## Computed minimum direct gaps for crystals with the cubic perovskite structure

For 11 crystals with the cubic perovskite structure, the minimum direct gaps were calculated with revPBE. The calculations were performed with FLEUR, and the results are collected in the table. The structures used here were obtained from a previous relaxation with PBE. The mean atomic mass is not a calculated quantity. It follows directly from the chemical formula.

| crystal | minimum direct gap (eV) | mean atomic mass (u) |
|---|---|---|
| BaTiO3 | 1.9 | 46.6 |
| BaSnO3 | 0.9 | 60.8 |
| SrTiO3 | 2.2 | 36.7 |
| KMgF3 | 7.5 | 24.1 |
| PbZrO3 | 2.5 | 69.3 |
| MgAgF3 | 2.8 | 37.8 |
| CsMgF3 | 6.9 | 42.8 |
| RbMgF3 | 7.3 | 33.4 |
| CaHfO3 | 4.0 | 53.3 |
| CaZrO3 | 3.7 | 35.9 |
| CsPbBr3 | 1.9 | 116.0 |

In general, a higher mean atomic mass is accompanied by a smaller minimum direct gap. An exception to this trend is CaHfO3: its mean atomic mass is higher than that of SrTiO3 (53.3 u vs 36.7 u), yet its minimum direct gap is larger (4.0 eV vs 2.2 eV). A mean minimum direct gap of 6.1 eV is obtained for the 4 crystals that contain fluorine, compared with 2.4 eV for the rest. Of the crystals listed, KMgF3 has the largest minimum direct gap (7.5 eV) and BaSnO3 the smallest minimum direct gap (0.9 eV).